The table below lists the elastic constant C44, Young's modulus, elastic constant C33 and elastic constant C11 of 11 crystals of space group P-3m1, all calculated with SevenNet-0 in SevenNet 0.13.0.

```
crystal     C44 (GPa)  Young's modulus (GPa)  C33 (GPa)  C11 (GPa)
Ba2TiNbTe6          2                     10       34.9       41.2
AlGaCu2Se4          7                     48      221.6       75.1
Co2PdSi6           22                     58      216.8      175.4
Li2PtC2            12                     62      489.5       46.9
In2Co3             31                     65      119.7      172.3
Na2GaCoO4          29                    105      184.1      159.8
HfMoN2             77                    201      448.7      364.3
V2CrWN4            38                    201      580.9      430.2
Zr2HfN3           121                    261      363.6      392.5
TaNb2C3           176                    346      417.4      464.0
Ti3CN2            187                    394      456.0      488.2
```

Among these crystals, Ba2TiNbTe6 has the lowest elastic constant C44, 2 GPa, while Ti3CN2 has the highest elastic constant C44, 187 GPa. The elastic constant C44 and the Young's modulus broadly move together here. Where the elastic constant C44 is higher, the Young's modulus is mostly higher too. An example that breaks the trend is Co2PdSi6, which has a higher elastic constant C44 than Li2PtC2 (22 GPa and 12 GPa) but a Young's modulus that is lower (58 GPa and 62 GPa). Of the crystals in the table, 3 contain carbon. Their mean elastic constant C44 is 125 GPa, while the others have a mean of 41 GPa.